### Computed gap between filled and empty levels and maximum atomic spin moment for point defects in crystals that contain silicon

For 13 point defects in crystals that contain silicon, the gap between filled and empty levels and maximum atomic spin moment were calculated with PBE+D3(BJ) using CP2K. The results are tabulated below. The calculations started from structures already relaxed with PBE.

| crystal | crystal structure | defect | gap between filled and empty levels (eV) | max. spin moment of an atom (μB) |
|---|---|---|---|---|
| Si2GeN4 | P2_1/m | Ge vacancy, cell of 27 atoms | 0.000 | 0.9 |
| Si3N4 | P6_3/m | Si vacancy, cell of 27 atoms | 0.000 | 1.0 |
| Si3Ge3N8 | C2 | B-doped, cell of 28 atoms | 0.000 | 0.1 |
| SiC | wurtzite | C vacancy, cell of 35 atoms | 0.000 | 0.5 |
| Mg4Si3SnN8 | C2 | Mg-on-Si antisite (site 2 of 2), cell of 32 atoms | 0.000 | 0.4 |
| Al2SiO5 | Pnnm | Sn-doped, cell of 32 atoms | 0.035 | 0.7 |
| ZnSiN2 | Pna2_1 | Bi-doped, cell of 32 atoms | 0.104 | 0.3 |
| Si5GeN8 | Pm | N vacancy (site 1 of 8), cell of 27 atoms | 0.119 | 0.5 |
| Mg2SiSnN4 | I-4 | Si vacancy, cell of 31 atoms | 0.218 | 0.9 |
| Si2N2O | Cmc2_1 | Bi-doped, cell of 30 atoms | 0.424 | 0.3 |
| SiO2 | I-42d | close pair of N dopants, cell of 24 atoms | 0.438 | 1.0 |
| Si2GeO6 | C2 | Bi-doped, cell of 36 atoms | 0.612 | 0.3 |
| SiGeO4 | C222_1 | Si vacancy, cell of 23 atoms | 1.196 | 1.0 |

Comparing the gap between filled and empty levels with the maximum atomic spin moment gave no clear pattern for this set. For the 5 crystals that contain oxygen, the mean gap between filled and empty levels came to 0.541 eV. For the remaining crystals it came to 0.055 eV.